## Table of distance to the site's neighbours, density of states near the Fermi level and change in volume per atom for point defects in crystals that contain hafnium

Calculated quantities: distance to the site's neighbours, density of states near the Fermi level and change in volume per atom. Set: 14 point defects in crystals that contain hafnium. Method: PBE. Program: VASP.

| crystal | crystal structure | defect | mean distance to neighbours (Å) | DOS within 0.4 eV of the Fermi level (states/eV per atom) | change in volume (%) |
|---|---|---|---|---|---|
| ZrHf2Ti2N5 | Imm2 | 20% C | 2.2034 | 0.35 | 1.3 |
| ZrHfMo4 | F-43m | 6.25% Cr | 2.6260 | 0.63 | -1.1 |
| Hf3TiCN3 | P4mm | 8.33% Nb | 2.2547 | 0.32 | -0.6 |
| HfW2 | cubic Laves | Ti-doped, cell of 24 atoms | 3.1768 | 0.47 | -0.6 |
| Zr2Hf3N5 | R-3m | 20% O | 2.3244 | 0.34 | 0.3 |
| HfCo2Si2 | I4/mmm | Zr-doped, −1.5% biaxial strain in the (001) plane, cell of 25 atoms | 2.9530 | 0.54 | 0.2 |
| ZrHfCN | R3m | 25% W | 2.2750 | 0.28 | -2.5 |
| Zr2Hf3C5 | R-3m | 6.67% P | 2.4992 | 0.16 | 2.6 |
| HfAl3 | I4/mmm | In-doped, cell of 36 atoms | 2.9682 | 0.34 | 1.2 |
| Zr3HfN4 | Pmmm | 8.33% Bi | 2.3894 | 0.31 | 2.5 |
| Hf2TiN3 | I4/mmm | Sn-doped, cell of 30 atoms | 2.2370 | 0.37 | 1.0 |
| HfTiC2 | R-3m | 25% Nb | 2.2478 | 0.19 | -1.6 |
| Hf3Ge2 | P4/mbm | Zr-doped, cell of 30 atoms | 2.8126 | 0.64 | 0.2 |
| HfTi3N4 | P4/mmm | 12.5% C | 2.1338 | 0.38 | 0.9 |

From these data, no systematic connection between change in volume per atom and density of states near the Fermi level can be stated. Of all entries, Zr2Hf3C5 with 6.67% P has the largest change in volume per atom, 2.6 %, and ZrHfCN with 25% W the smallest, -2.5 %.